The table below lists the band gap, electron affinity and ionisation energy of 7 films that contain silicon, calculated with PBEsol in GPAW.

```
crystal,crystal structure,film,band gap (eV),electron affinity (eV),ionisation energy (eV)
Si7C(11-20),P3m1,3.6 Å,0.7,4.437,5.18
Si3Ge(100),C2/m,"19.0 Å, H-capped",0.7,3.901,4.58
Cd2SiSnP4(100),I-4,5.8 Å,1.0,3.898,4.88
SiGe(0001),R-3m,"19.2 Å, H-capped",0.7,3.807,4.51
Si2Ge(11-20),P3m1,"5.9 Å, H-capped",1.4,3.322,4.73
SiGe5(100),Imm2,"6.0 Å, H-capped",1.3,3.279,4.60
SiC(110),zinc blende,"7.7 Å, H-capped",1.9,3.175,5.10
```

In most cases, a crystal with a larger electron affinity than another has the smaller band gap of the two. The tendency does not hold for Cd2SiSnP4(100) and SiGe(0001): Cd2SiSnP4(100) has the larger electron affinity of the two, 3.898 eV against 3.807 eV, but its band gap, 1.0 eV, is larger than that of SiGe(0001), 0.7 eV.